**Crystals that contain cadmium: computed maximum zone-centre phonon frequency without LO shift, Poisson's ratio and volume per atom**

Calculations with PET-MAD-S 1.6 in UPET were carried out for 16 crystals that contain cadmium, and the resulting maximum zone-centre phonon frequency without LO shift, Poisson's ratio and volume per atom are collected in the table.

| crystal | max. phonon at Γ, no LO shift (cm⁻¹) | Poisson's ratio | volume per atom (Å³) |
|---|---|---|---|
| K2ZnCdSb2 (P-6m2) | 192.3 | 0.205 | 32.78 |
| Na2CdGe (F-43m) | 194.0 | 0.268 | 21.22 |
| CdSnSeS (P4/mmm) | 130.0 | 0.300 | 23.73 |
| ZrCdN2 (R-3m) | 580.3 | 0.306 | 12.76 |
| CdSnAsP (I2_12_12_1) | 316.0 | 0.311 | 26.89 |
| Cd3Os4Si3 (C2/m) | 402.6 | 0.316 | 14.99 |
| Cs2CdPbCl6 (Fm-3m) | 284.1 | 0.320 | 32.56 |
| LuCdGe (P6_3mc) | 180.9 | 0.324 | 20.64 |
| CdPbAs2 (I-42d) | 200.2 | 0.326 | 29.88 |
| Zn2Cd3TeSe4 (Cm) | 205.9 | 0.327 | 27.40 |
| CdSiAs2 (P3m1) | 434.0 | 0.328 | 24.91 |
| ZnCdTe2 (P3m1) | 174.4 | 0.348 | 31.77 |
| Zn2CdHg2S5 (Imm2) | 312.9 | 0.355 | 23.11 |
| Cd10TeSe8S (Cm) | 253.2 | 0.356 | 29.05 |
| Cd2HgTe2Se (P3m1) | 171.1 | 0.367 | 33.27 |
| La2MgCdAg4 (P4/mmm) | 167.3 | 0.469 | 23.32 |

No clear relation between volume per atom and Poisson's ratio is seen in this table. Not all of these crystals are necessarily accessible in practice. Such calculations cannot show this, and some of the structures are hypothetical.